Below are 10 crystals of space group P-3m1 that contain nickel with their formation energy, density of states near the Fermi level, volume per atom and density. All values were calculated with PBEsol using the unnamed code.

| crystal | formation energy (eV/atom) | DOS within 0.2 eV of the Fermi level (states/eV per atom) | volume per atom (Å³) | density (g/cm³) |
|---|---|---|---|---|
| NiAuSn2 | -0.2804 | 0.441 | 19.2 | 10.65 |
| AlNi2 | -0.5086 | 0.568 | 11.2 | 7.14 |
| Ga3Ni2 | -0.4552 | 0.273 | 13.5 | 8.03 |
| Ti3Ni2 | -0.1381 | 1.368 | 14.8 | 5.84 |
| Al3Ni2Ru | -0.6573 | 0.518 | 12.3 | 6.76 |
| NiAgSn2 | -0.1594 | 0.411 | 19.3 | 8.68 |
| NiCuSn2 | -0.1945 | 0.385 | 17.4 | 8.57 |
| Co2NiSi6 | -0.5676 | 0.227 | 12.6 | 5.06 |
| Ga2Ni | -0.1879 | 0.429 | 13.8 | 7.93 |
| TiAl3Ni2 | -0.5171 | 0.543 | 13.3 | 5.12 |

Of all the entries, Ti3Ni2 has the highest density of states near the Fermi level, at 1.368 states/eV per atom. The lowest density of states near the Fermi level, 0.227 states/eV per atom, is found for Co2NiSi6. In this table the density of states near the Fermi level and the density show no clear relation. Down one group of the periodic table, the density of states near the Fermi level increases step by step: NiCuSn2 0.385 states/eV per atom, NiAgSn2 0.411 states/eV per atom, NiAuSn2 0.441 states/eV per atom.